## Crystals of space group Pm and their calculated bulk modulus and formation energy

What you see in the table are the bulk modulus and formation energy of 9 crystals of space group Pm, calculated with PET-OMAD-S using UPET. We didn't compute the mean atomic mass. It is set by the formula of each crystal.

```
crystal	bulk modulus (GPa)	formation energy (eV/atom)	mean atomic mass (u)
AlGaIn3Sb5	46.0	-0.08	105
Mg2Zn2TeSe3	48.8	-0.85	68
AlGaIn2Sb2As2	51.3	-0.17	90
Al5In3Sb3As2P3	58.7	-0.23	68
Zn8TeSe3S4	66.0	-0.69	63
Cd3Pd3Bi2	83.7	-0.22	134
Hf2GeN4	132.7	-1.07	69
Sc4Ga3PN8	148.1	-1.06	33
ScAlGa2N4	171.7	-1.07	33
```

- If you scan the bulk modulus column, the top value belongs to ScAlGa2N4 with 171.7 GPa and the bottom value to AlGaIn3Sb5 with 46.0 GPa.
- If you sort by bulk modulus, the formation energy tends to drop as you go along. It is a tendency, not a strict rule.
- Cd3Pd3Bi2 and Mg2Zn2TeSe3 go against the trend. Cd3Pd3Bi2 has the higher bulk modulus of the two (83.7 GPa versus 48.8 GPa), but its formation energy of -0.22 eV/atom is higher than the -0.85 eV/atom we get for Mg2Zn2TeSe3.
- A quick split helps here: the 3 crystals that contain nitrogen come to 150.8 GPa in mean bulk modulus, the others to 59.1 GPa.

Calculations like these do not tell us whether all of these crystals can be made, and some exist only on paper.